# Crystals that contain niobium and their volume per atom, formation energy, Young's modulus and bulk modulus

For 18 crystals that contain niobium, the volume per atom, formation energy, Young's modulus and bulk modulus were calculated with SevenNet-l3i5 using SevenNet and are given below.

```
crystal         structure  volume per atom (Å³)  formation energy (eV/atom)  Young's modulus (GPa)  bulk modulus (GPa)
Cs4NbAlBr12          R-3m                  40.2                     -1.4828                   7.93                   7
TaNb3Zn2Ge4Sb2       I4mm                  18.5                     -0.1111                 125.81                 135
NbV2W3               Cmmm                  15.6                     -0.1031                 163.75                 268
ZrTi2NbSi8             Cm                  15.1                     -0.5815                 186.38                 152
HfTiNbVSi8           Amm2                  14.8                     -0.5011                 161.99                 158
NbWMo2Si4Ge4           P1                  14.7                     -0.2757                 245.29                 196
HfNbVSi6               P2                  14.6                     -0.4952                 177.99                 170
Sr3NbAlO7            I4mm                  13.7                     -2.8649                 147.08                 108
KNb2BiO6           P4/mmm                  13.6                     -2.0266                 103.26                 155
NbAsO5                 Cc                  12.6                     -1.7311                 102.51                  45
TiNbCo4             F-43m                  12.5                     -0.2771                 182.62                 197
NbRuO4               Cmmm                  11.5                     -1.7569                 194.17                 239
ScNbO4               P2_1                  11.3                     -2.9680                 218.67                 186
NbCr2MoN2            P4mm                  11.2                     -0.4767                 164.66                 189
TiTaNbC3             Imm2                  11.0                     -0.7352                 447.43                 299
Ti2Ta3NbC6             Pm                  10.9                     -0.7535                 436.99                 295
Ti2NbN3             P-3m1                  10.1                     -1.4935                 306.25                 283
Ti3NbN4            P4/mmm                  10.0                     -1.5512                 312.18                 296
```

In most cases, the bulk modulus is higher where the Young's modulus is higher. An exception is formed by ScNbO4 and NbV2W3: ScNbO4 has the higher Young's modulus (218.67 GPa against 163.75 GPa), yet its bulk modulus is lower (186 GPa against 268 GPa). Values of Young's modulus extend from 7.93 GPa, calculated for Cs4NbAlBr12, up to 447.43 GPa, calculated for TiTaNbC3.